The transverse speed of sound, elastic constant C33 and elastic constant C12 of 13 crystals of three elements were computed at the rigid-ion Morse level with LAMMPS 22 Jul 2025. The table below collects the results.

\begin{tabular}{lrrrr}
\hline
crystal & structure & transverse speed of sound (km/s) & C33 (GPa) & C12 (GPa) \\
\hline
ZrGeO4 & P-42\_1m & 5.0 & 558.2 & 224 \\
GeSnO4 & P-42\_1m & 4.6 & 504.7 & 189 \\
MgSiO3 & R32 & 4.5 & 457.0 & 178 \\
MgSiO3 & R-3 & 4.6 & 353.9 & 154 \\
MgGeO3 & R-3 & 4.3 & 304.4 & 146 \\
MgZn5O6 & P31m & 2.7 & 167.3 & 135 \\
Li8GeO6 & R-3 & 3.7 & 272.2 & 130 \\
ZrCoO3 & R-3 & 3.2 & 200.2 & 116 \\
MgSnO3 & R-3 & 3.5 & 225.7 & 116 \\
Mg2Zn3O5 & R3m & 2.8 & 224.4 & 113 \\
Ca2ZnO3 & P-3m1 & 3.5 & 232.8 & 112 \\
CoSnO3 & R3c & 3.8 & 293.4 & 107 \\
Ca2MgO3 & P-3m1 & 4.3 & 223.0 & 97 \\
\hline
\end{tabular}

Crystals with a higher elastic constant C33 mostly had a higher transverse speed of sound as well. Ca2ZnO3 was an exception when compared with Ca2MgO3. Its elastic constant C33 was higher, 232.8 GPa against 223.0 GPa, and yet its transverse speed of sound was lower, 3.5 km/s against 4.3 km/s. Mg2Zn3O5 and Ca2MgO3 had nearly the same elastic constant C33 (224.4 GPa and 223.0 GPa), but their transverse speed of sound differed clearly (2.8 km/s against 4.3 km/s).